Using MACE with MACE-MPA-0, we computed the mean nearest-neighbour distance and minimum optical phonon frequency of 12 crystals of three elements. The table summarizes the results.

| crystal | structure | mean nearest-neighbour distance (Å) | min. optical phonon at Γ (cm⁻¹) |
|---|---|---|---|
| ZrSi3O8 | P2/m | 1.827 | 169.00 |
| VCo2Si6 | P-3m1 | 2.317 | 119.83 |
| NiAgO2 | R-3m | 2.011 | 98.28 |
| V3Ni8Mo | C2/m | 2.520 | 96.42 |
| SrICl | half-Heusler | 3.296 | 82.79 |
| LiSbTe2 | P-3m1 | 3.046 | 66.86 |
| Ni2PdSi3 | P4mm | 2.360 | 66.45 |
| NiCu2Ir | P3m1 | 2.542 | 34.74 |
| Sc3AlN4 | Pmmm | 2.174 | -63.18 |
| ZnSnO3 | Ibam | 1.967 | -98.54 |
| ZrSO | I-4m2 | 2.269 | -315.18 |
| WSO6 | Cmmm | 1.704 | -479.89 |

In this set, the minimum optical phonon frequency is highest for ZrSi3O8 (169.00 cm⁻¹) and lowest for WSO6 (-479.89 cm⁻¹). For these crystals, knowing the mean nearest-neighbour distance says little about the minimum optical phonon frequency. Taken as a group, the 5 crystals that contain oxygen have a mean minimum optical phonon frequency of -125.27 cm⁻¹, while the others have one of 57.70 cm⁻¹.

Negative entries in the phonon table stand for imaginary frequencies, so the structure is not stable in this form.